The table lists volume per atom, density of states near the Fermi level and density for 8 crystals of space group P4/mmm, calculated with AM05 in VASP.

<table>
<tr><th>crystal</th><th>volume per atom (Å³)</th><th>DOS within 0.2 eV of the Fermi level (states/eV per atom)</th><th>density (g/cm³)</th></tr>
<tr><td>CuPbH4</td><td>9.604</td><td>0.2</td><td>7.918</td></tr>
<tr><td>ZrHfN2</td><td>11.518</td><td>0.3</td><td>10.731</td></tr>
<tr><td>In2Ag</td><td>22.360</td><td>0.3</td><td>8.355</td></tr>
<tr><td>HfNbCN</td><td>11.149</td><td>0.3</td><td>11.074</td></tr>
<tr><td>Al5PtW2</td><td>14.893</td><td>0.5</td><td>9.723</td></tr>
<tr><td>Al2CoNi</td><td>11.494</td><td>0.6</td><td>6.197</td></tr>
<tr><td>TaAlPt2</td><td>14.982</td><td>0.6</td><td>16.573</td></tr>
<tr><td>MnFeNi5Pd</td><td>11.293</td><td>0.8</td><td>9.386</td></tr>
</table>

TaAlPt2 has the highest density in the table (16.573 g/cm³), and Al2CoNi has the lowest density (6.197 g/cm³). The table shows no clear relation between volume per atom and density. Relation used here: density = 1.6605 × mean atomic mass / volume per atom, with mass in u, volume in Å³ and density in g/cm³. With almost equal volumes per atom, 11.518 Å³ for ZrHfN2 and 11.494 Å³ for Al2CoNi, the two crystals still differ clearly in density: 10.731 g/cm³ against 6.197 g/cm³.